### Calculated density, lattice parameter c and mean nearest-neighbour distance of crystals of space group P-62m that contain aluminium

The density, lattice parameter c and mean nearest-neighbour distance of 6 crystals of space group P-62m that contain aluminium were calculated with LAK. The program was VASP 6.6.1. The results are in the table. Unlike the other values, the mean atomic mass follows directly from the formula.

| crystal | density (g/cm³) | mean atomic mass (u) | c (Å) | mean nearest-neighbour distance (Å) |
|---|---|---|---|---|
| HfAlNi | 9.22 | 88 | 3.4550 | 2.5751 |
| Al2Ir | 9.37 | 82 | 2.9884 | 2.5729 |
| YAlNi | 5.17 | 58 | 3.9605 | 2.7150 |
| Al2Pd | 5.79 | 53 | 2.9785 | 2.6291 |
| Al2Ni | 4.68 | 38 | 2.8588 | 2.5059 |
| Al | 2.77 | 27 | 2.8223 | 2.7439 |

Al2Ir has the highest density in the table, 9.37 g/cm³. The lowest density belongs to Al, with 2.77 g/cm³. As a rule, the density is higher in the crystals whose mean atomic mass is higher. The rule is not strict. The trend fails for HfAlNi and Al2Ir. Their mean atomic mass values are 88 u and 82 u. Their density values are 9.22 g/cm³ and 9.37 g/cm³. The density of HfAlNi is lower, although its mean atomic mass is higher.